We calculated the net spin moment per atom and density of states near the Fermi level of 13 films with (101) faces. The method was PBE. The program was SIESTA 5.4.2. The results are collected in the table below. The crystal structures were relaxed before these calculations. This was done with another method, PBEsol.

```
crystal           crystal structure                     film  net moment per atom (μB)  DOS within 0.2 eV of the Fermi level (states/eV per atom)
FePt(101)                    P4/mmm                    8.7 Å                      1.68                                                        0.9
FeNi(101)                    P4/mmm                    6.1 Å                      1.72                                                        0.9
BaCr2As2(101)                I4/mmm                    3.8 Å                      1.60                                                        0.3
Ba3Mn6Sb2P4(101)                  –  11 Å, Sb at the surface                      0.74                                                        0.7
FeGe2(101)                   I4/mcm                    9.4 Å                      0.49                                                        0.5
RbFe2As2(101)                I4/mmm                    3.6 Å                      0.87                                                        0.7
BaMn2P2(101)                      –   11 Å, P at the surface                      0.77                                                        0.7
Co2B(101)                    I4/mcm                    6.4 Å                      0.74                                                        1.2
KFe2As2(101)                 I4/mmm                    7.1 Å                      0.66                                                        0.8
LaMn2Ge2(101)                I4/mmm                    3.8 Å                      1.27                                                        0.9
LaCo2P2(101)                 I4/mmm                   10.6 Å                      0.01                                                        0.8
LaMn2Si2(101)                I4/mmm                    7.4 Å                      0.89                                                        0.8
RbFe2Bi2(101)                I4/mmm                    3.5 Å                      1.05                                                        0.6
```

The net spin moment per atom is largest for FeNi(101). Its value is 1.72 μB. The net spin moment per atom is smallest for LaCo2P2(101). Its value is 0.01 μB. Does the density of states near the Fermi level depend on the net spin moment per atom here? The table gives no clear sign of it. Let us compare averages. The 3 crystals that contain phosphorus have a mean net spin moment per atom of 0.51 μB. The rest have a mean net spin moment per atom of 1.10 μB.